## Maximum shift of a host atom, outward shift of the neighbours and defect formation energy of zinc vacancies

Calculated maximum shift of a host atom, outward shift of the neighbours and defect formation energy for 9 zinc vacancies. Method: PBEsol. Code: VASP 6.6.1.

```
crystal     crystal structure                                       defect  max. shift of a host atom (Å)  mean outward shift of neighbours (Å)  defect formation energy (eV)
LiZn                CsCl type                 Zn vacancy, cell of 31 atoms                           0.19                                -0.132                           0.4
Mg2ZnO3                 P-3m1                 Zn vacancy, cell of 23 atoms                           0.09                                 0.083                           5.4
ZnCd2Te2Se               P3m1                 Zn vacancy, cell of 23 atoms                           0.42                                -0.174                           2.2
MgZn2S3                  P3m1   Zn vacancy (site 2 of 2), cell of 23 atoms                           0.13                                -0.020                           4.3
Zn4CdSe4S                 R3m   Zn vacancy (site 2 of 4), cell of 29 atoms                           0.15                                -0.142                           3.2
Zn4Te3Se                P-4m2  Zn vacancy (next to 4 Te), cell of 31 atoms                           0.22                                -0.217                           2.2
MgZn2             cubic Laves                 Zn vacancy, cell of 23 atoms                           0.08                                -0.076                           0.4
Zn4Hg2SeS5                R3m   Zn vacancy (site 1 of 4), cell of 35 atoms                           0.30                                -0.213                           2.8
ZnGeN2                   P3m1                 Zn vacancy, cell of 35 atoms                           0.10                                 0.043                           3.9
```

Crystals with a larger outward shift of the neighbours mostly have a smaller maximum shift of a host atom. Not without exceptions. Compare the Zn vacancy in ZnCd2Te2Se and the Zn vacancy in Zn4Te3Se. The Zn vacancy in ZnCd2Te2Se has the larger outward shift of the neighbours, -0.174 Å against -0.217 Å. But its maximum shift of a host atom is larger, 0.42 Å against 0.22 Å. Outward shift of the neighbours runs from -0.217 Å for the Zn vacancy in Zn4Te3Se up to 0.083 Å for the Zn vacancy in Mg2ZnO3.

The defect energies use the pure elements as the source and sink of atoms. All defects are neutral.